**Table of volume per atom, density and formation energy for crystals that contain tellurium**

The table lists volume per atom, density and formation energy for 10 crystals that contain tellurium, calculated with LDA in CP2K. Mean atomic mass needs no calculation. The formula fixes it.

| crystal | structure | volume per atom (Å³) | density (g/cm³) | mean atomic mass (u) | formation energy (eV/atom) |
|---|---|---|---|---|---|
| BiSb3Te6 | Pm | 32.395 | 6.87 | 134 | −0.1270 |
| RbAg2SbTe4 | I-42m | 33.837 | 5.73 | 117 | −0.1310 |
| Zn2GeTe3 | P3m1 | 30.017 | 5.40 | 98 | −0.1650 |
| BiSbTe2Se | C2/m | 30.388 | 7.27 | 133 | −0.2185 |
| Ga5InTe6 | Cm | 30.105 | 5.65 | 102 | −0.3240 |
| Ga2CdTe4 | I-4 | 30.768 | 5.88 | 109 | −0.3428 |
| Cd3HgTe2S2 | P3m1 | 28.896 | 6.16 | 107 | −0.3980 |
| Al8Te3Se3S2 | P3m1 | 25.373 | 3.68 | 56 | −0.6029 |
| K2Te3 | Pnma | 35.076 | 4.36 | 92 | −0.7282 |
| Mg4Te2SeS | Pm | 28.226 | 3.41 | 58 | −1.0335 |

Of all entries, BiSbTe2Se reaches the highest density (7.27 g/cm³), while Mg4Te2SeS has the lowest (3.41 g/cm³). A higher density tends to go with a higher mean atomic mass in this set. Counterexample: Cd3HgTe2S2, density 6.16 g/cm³, mean atomic mass 107 u, against RbAg2SbTe4, density 5.73 g/cm³, mean atomic mass 117 u. The density is higher for Cd3HgTe2S2, the mean atomic mass lower. The heavier atoms of RbAg2SbTe4 do not make it denser than Cd3HgTe2S2. Each atom in RbAg2SbTe4 occupies 33.837 Å³, against 28.896 Å³ in Cd3HgTe2S2, and density is mean atomic mass over volume per atom.

With LDA, volumes are usually a little too small, so the densities here are likely slightly high. The calculations leave open whether all of these crystals can be made. A few exist only on paper.